### Films with (010) faces: calculated density of states near the Fermi level and work function

This table gathers calculated values of density of states near the Fermi level and work function for 19 films with (010) faces. The calculations used LDA and were run in SIESTA. We used structures previously relaxed at the r2SCAN level.

```
crystal	crystal structure	film	DOS within 0.2 eV of the Fermi level (states/eV per atom)	work function (eV)
MoAs2(010)	C2/m	6.6 Å	0.69	4.7
ZrHf2TiN4(010)	C2/m	7.9 Å	0.53	3.1
HfTi2CN2(010)	Imm2	4.3 Å	0.47	3.0
CoPtSiGe(010)	Pmc2_1	6.0 Å	0.56	4.8
Hf4CN(010)	Cmmm	3.8 Å	0.93	3.4
NiSi(010)	Pmmn	9.8 Å	0.36	4.9
AlCuAg2(010)	Cm	4.4 Å	0.53	4.3
Ni2SiGe(010)	Pmc2_1	5.6 Å	0.64	4.4
Zr2Hf3N5(010)	Immm	9.0 Å	0.42	2.2
TiNbB2(010)	Amm2	4.9 Å	0.99	3.8
IrRuO4(010)	Cmmm	9.5 Å	0.56	6.0
TiAl4Co(010)	Amm2	3.9 Å	0.75	4.1
NiCuAgSn(010)	P2_1/m	4.3 Å	0.62	4.5
CaGaPt(010)	Pnma	8.8 Å	0.55	3.4
VW3(010)	Cmmm	6.7 Å	1.03	4.9
PdPtSi2(010)	Pmc2_1	18.0 Å	0.42	4.9
TiTaAl2C4(010)	C2/m	7.7 Å	0.34	4.9
HfWO4(010)	Cmmm	6.9 Å	0.67	3.7
Nb2CrCN2(010)	Imm2	4.3 Å	0.60	3.7
```

Across these crystals, the density of states near the Fermi level gives little guide to the work function.